This update covers 17 tantalum-doped crystals, with the substitution energy, distance to the site's neighbours and change in volume per atom of each calculated with PBE in the unnamed code.

| crystal | crystal structure | defect | substitution energy (eV) | mean distance to neighbours (Å) | change in volume (%) |
|---|---|---|---|---|---|
| HfOs2 | P6_3/mmc | Ta-doped, cell of 36 atoms | 0.91 | 3.07 | −0.4 |
| HfPtSi | Pnma | Ta-doped, cell of 24 atoms | 1.17 | 3.03 | −0.8 |
| Nb2W | P-3m1 | Ta-doped, +1% biaxial strain in the (0001) plane, cell of 27 atoms | 0.09 | 2.86 | 0.4 |
| W2Mo5 | C2/m | Ta-doped, cell of 28 atoms | −0.53 | 2.77 | 0.4 |
| WGe2 | Immm | Ta-doped, +0.8% biaxial strain in the (100) plane, cell of 27 atoms | −0.78 | 2.76 | 0.3 |
| HfV2 | cubic Laves | Ta-doped, cell of 24 atoms | −0.06 | 2.70 | 1.6 |
| ScCu | CsCl type | Ta-doped, cell of 32 atoms | 1.35 | 2.69 | −0.8 |
| WMoSi4 | P2 | Ta-doped, cell of 36 atoms | −0.57 | 2.65 | 0.6 |
| ZrWMo2Si4 | Pmm2 | Ta-doped, cell of 32 atoms | −0.51 | 2.62 | 0.4 |
| NbP | I4_1md | Ta-doped, cell of 36 atoms | 0.15 | 2.54 | 0.0 |
| Zr4WC5 | R-3m | Ta-doped, cell of 40 atoms | 0.40 | 2.26 | −0.5 |
| Nb5C2N3 | Cm | Ta-doped, cell of 30 atoms | −0.05 | 2.24 | 0.0 |
| NbN | NiAs type | Ta-doped, cell of 36 atoms | 0.12 | 2.20 | 0.0 |
| NbSiC2 | P3m1 | Ta-doped, cell of 32 atoms | −0.15 | 2.07 | 0.0 |
| Ba2ZrTiO6 | Amm2 | Ta-doped, cell of 40 atoms | 1.03 | 2.00 | −0.4 |
| IrWO5 | Amm2 | Ta-doped, cell of 28 atoms | −2.42 | 1.99 | 0.7 |
| WMoO6 | P4mm | Ta-doped, cell of 32 atoms | −1.39 | 1.94 | 0.6 |

At the top end of the substitution energy column is Ta-doped ScCu (1.35 eV), and at the bottom end is Ta-doped IrWO5 (−2.42 eV). On the whole, the substitution energy goes down as the change in volume per atom goes up, although some crystals may not fit the trend. Ta-doped HfV2 and Ta-doped WGe2 go against this. The change in volume per atom of Ta-doped HfV2 is larger (1.6 % versus 0.3 %), but its substitution energy, −0.06 eV, is higher than the −0.78 eV of Ta-doped WGe2. For these defects, which are neutral, the energies assume atoms are exchanged with the pure elements.